We consider 9 crystals of space group R3m. Their shear modulus, elastic constant C44 and minimum optical phonon frequency, given in the table, are results of PBE calculations carried out in VASP.

\begin{tabular}{lrrr}
\hline
crystal & shear modulus (GPa) & C44 (GPa) & min. optical phonon at Γ (cm⁻¹) \\
\hline
TiMoN & 58.40 & 17 & 191.28 \\
Si3C & 54.00 & 57 & 149.22 \\
BaCeO2F2 & 28.20 & 47 & 81.73 \\
AlCuSeS & 23.12 & 16 & 54.39 \\
Ga5As2P3 & 46.58 & 41 & 49.81 \\
MgHgS2 & 17.32 & 15 & 46.14 \\
MgZn4Te5 & 19.39 & 16 & 26.40 \\
AgSbS2 & 15.40 & 9 & 20.09 \\
CsKPtBr3Cl3 & 4.78 & 4 & 15.85 \\
\hline
\end{tabular}

In most cases, the crystals whose minimum optical phonon frequency is higher are also those whose shear modulus is higher. The tendency does not hold in every case. Compare BaCeO2F2 and Ga5As2P3: the former has the higher minimum optical phonon frequency (81.73 cm⁻¹ against 49.81 cm⁻¹), but its shear modulus is lower (28.20 GPa against 46.58 GPa). The shear modulus ranges from 4.78 GPa for CsKPtBr3Cl3 to 58.40 GPa for TiMoN. If we separate the 3 crystals that contain sulfur from the rest, we find a mean shear modulus of 18.61 GPa for them and of 35.23 GPa for the others.